The table below lists the volume per atom, band gap, formation energy and density of 15 crystals of three elements, calculated with PBE+D3 in CP2K.

```
crystal               volume per atom (Å³)  band gap (eV)  formation energy (eV/atom)  density (g/cm³)
HgPbO3 (R32)                        15.210           0.00                       -0.65            9.952
AlBSb2 (P3m1)                       23.899           0.00                        0.31            4.886
Zn2TeSe (P3m1)                      25.865           0.51                       -0.55            5.414
LaGaO3 (R-3c)                       12.110           3.33                       -2.69            7.038
AlBP2 (P1)                          15.910           0.80                       -0.31            2.603
Rb2SnBr6 (Fm-3m)                    35.486           0.95                       -1.52            3.999
In2SbAs (P3m1)                      32.532           0.00                       -0.16            5.440
Cd4SeS3 (Amm2)                      26.399           0.81                       -0.69            4.913
Ga2SbAs (P3m1)                      26.569           0.00                       -0.23            5.252
GaIn2Sb3 (C222_1)                   33.713           0.00                       -0.13            5.456
ZnAlC (half-Heusler)                12.171           0.00                        0.81            4.747
GeCO4 (P2_1)                        10.576           3.46                       -1.16            3.889
In3Sb2As (Imm2)                     33.564           0.00                       -0.16            5.466
HgGeO3 (R32)                        12.277           0.00                       -0.94            8.690
NaInO (P4/mmm)                      17.062           0.00                       -0.99            4.989
```

Crystals with a higher formation energy mostly have a smaller band gap. Not every pair follows this. For AlBP2 and NaInO the formation energy is -0.31 eV/atom and -0.99 eV/atom, and the band gap is 0.80 eV and 0.00 eV, so AlBP2 has the higher formation energy but the larger band gap.

The same happens with Zn2TeSe and HgGeO3: the formation energy of Zn2TeSe is higher (-0.55 eV/atom against -0.94 eV/atom), but its band gap of 0.51 eV is larger than the 0.00 eV of HgGeO3. Among these crystals, LaGaO3 has the lowest formation energy (-2.69 eV/atom) and ZnAlC the highest (0.81 eV/atom).